Using PBE in VASP 6.6.1, we calculated the formation energy, volume per atom, density and band gap of 6 crystals of space group Imm2, which the table below summarizes.

```
crystal    formation energy (eV/atom)  volume per atom (Å³)  density (g/cm³)  band gap (eV)
SiGe4                          0.0174                23.295              4.5           0.17
Ti2WMoCN                      −0.6043                12.695              8.8           0.00
BeCd2SeS2                     −0.6476                22.813              4.6           1.20
YAlGaN3                       −0.8090                11.191              5.6           1.37
Hf2TaNbC4                     −0.8411                11.830             11.9           0.00
NbAlO4                        −2.8235                16.941              3.0           3.73
```

A larger band gap is, in most cases, accompanied by a lower density. The trend does not hold for YAlGaN3 and SiGe4. Although the band gap of YAlGaN3 is larger (1.37 eV compared with 0.17 eV), its density is higher, at 5.6 g/cm³ against 4.5 g/cm³.

Calculations with PBE usually underestimate band gaps relative to measurement.